Here we turn to 10 crystals of space group P2_1/c. Their mean nearest-neighbour distances, as listed in the table, come from calculations with rev-vdW-DF2 performed in Quantum ESPRESSO. Only the mean atomic mass is independent of the calculations. It is obtained from the formula of each crystal.

```
crystal  mean atomic mass (u)  mean nearest-neighbour distance (Å)
TlAuI4                    151                               2.8058
InI3                      124                               2.7426
InBr3                      89                               2.5258
SnBr4                      88                               2.4793
InCl3                      55                               2.3750
GePbS3                     75                               2.3381
PdSeS                      72                               2.3024
As2S3                      49                               2.2951
P2S3                       32                               2.1592
SiS2                       31                               2.1501
```

The largest mean nearest-neighbour distance in the table, 2.8058 Å, belongs to TlAuI4, whereas SiS2 has the smallest, 2.1501 Å. The table shows a general tendency for the mean atomic mass to rise with the mean nearest-neighbour distance, even if individual crystals depart from it.

Counter to this trend, the mean nearest-neighbour distance of InCl3 (2.3750 Å) is larger than that of GePbS3 (2.3381 Å), and yet the mean atomic mass of InCl3 (55 u) is lower than that of GePbS3 (75 u). The series InCl3 2.3750 Å, InBr3 2.5258 Å, InI3 2.7426 Å descends one group of the periodic table, and the mean nearest-neighbour distance increases steadily along it.